## Data brief on silver vacancies: defect formation energy, maximum shift of a host atom and outward shift of the neighbours

For 12 silver vacancies, I give the defect formation energy, maximum shift of a host atom and outward shift of the neighbours below. These are calculated values, obtained with PET-MAD-S 1.6 as implemented in UPET.

```
crystal    crystal structure                                       defect  defect formation energy (eV)  max. shift of a host atom (Å)  mean outward shift of neighbours (Å)
Ag6SnSb                 Pmm2   Ag vacancy (site 4 of 4), cell of 31 atoms                         0.385                          0.093                                -0.039
MgAg2                   C2/m   Ag vacancy (site 3 of 3), cell of 35 atoms                         0.782                          0.125                                -0.039
In2Ag3Au3               Pmm2   Ag vacancy (site 1 of 3), cell of 31 atoms                         0.351                          0.152                                -0.051
BaAg4Sb2                R-3m  Ag vacancy (10-fold site), cell of 27 atoms                         0.291                          0.182                                -0.073
Ag3As                 P6_3cm   Ag vacancy (site 3 of 4), cell of 23 atoms                         0.243                          0.169                                -0.053
SrAgAs              P6_3/mmc                 Ag vacancy, cell of 23 atoms                         0.266                          0.096                                -0.045
CaAg2P2               I4/mmm                 Ag vacancy, cell of 24 atoms                        -0.227                          0.135                                -0.092
Al2AgPd              Heusler                 Ag vacancy, cell of 31 atoms                        -0.398                          0.155                                -0.155
AgO                   I4_1/a   Ag vacancy (2-fold site), cell of 31 atoms                         1.328                          0.221                                 0.137
Li2AgAuO2               Fmmm                 Ag vacancy, cell of 35 atoms                         0.653                          0.127                                 0.126
SrAg2                   Imma                 Ag vacancy, cell of 23 atoms                         0.340                          0.115                                 0.015
Al6Ag                   C2/m                 Ag vacancy, cell of 27 atoms                         0.727                          0.061                                -0.052
```

- I find the largest outward shift of the neighbours for the Ag vacancy in AgO (0.137 Å) and the smallest for the Ag vacancy in Al2AgPd (-0.155 Å).
- As a rule, the outward shift of the neighbours is larger where the defect formation energy is higher, with some exceptions.
- The Ag vacancy in Al6Ag and the Ag vacancy in SrAg2 do not fit the tendency. With 0.727 eV against 0.340 eV, the Ag vacancy in Al6Ag has the higher defect formation energy, while its outward shift of the neighbours of -0.052 Å is smaller than the 0.015 Å of the Ag vacancy in SrAg2.